## Numerical experiment: mean nearest-neighbour distance and formation energy of crystals that contain nickel

SevenNet-l3i5 calculations in SevenNet supplied the mean nearest-neighbour distance and formation energy of the 11 crystals that contain nickel in the following table.

| crystal | structure | mean nearest-neighbour distance (Å) | formation energy (eV/atom) |
|---|---|---|---|
| LiAlNi4Se8 | F-43m | 2.4305 | -0.40 |
| NiPtGe | P6_3/mmc | 2.4916 | -0.33 |
| NiAs | zinc blende | 2.2985 | -0.02 |
| InNi3 | I4/mmm | 2.6130 | -0.08 |
| Fe5Ni | Cmmm | 2.4611 | -0.01 |
| NiRuGe2 | Pmn2_1 | 2.4277 | -0.32 |
| Mn2NiTe4 | spinel | 2.5381 | -0.16 |
| AlNi5As | P4/mmm | 2.4097 | -0.37 |
| Ni3Pd3Si2 | Pmmm | 2.5400 | -0.40 |
| NiPd | Fd-3m | 2.6684 | 0.07 |
| Co2Ni2SiGe3 | Pm | 2.3270 | -0.33 |

Of the crystals in the table, NiPd has the largest mean nearest-neighbour distance, at 2.6684 Å, and NiAs the smallest, at 2.2985 Å. As far as this table goes, the formation energy does not follow the mean nearest-neighbour distance in any clear way. For Mn2NiTe4 and Ni3Pd3Si2 the mean nearest-neighbour distance is nearly equal (2.5381 Å, 2.5400 Å), while the formation energy differs markedly (-0.16 eV/atom, -0.40 eV/atom).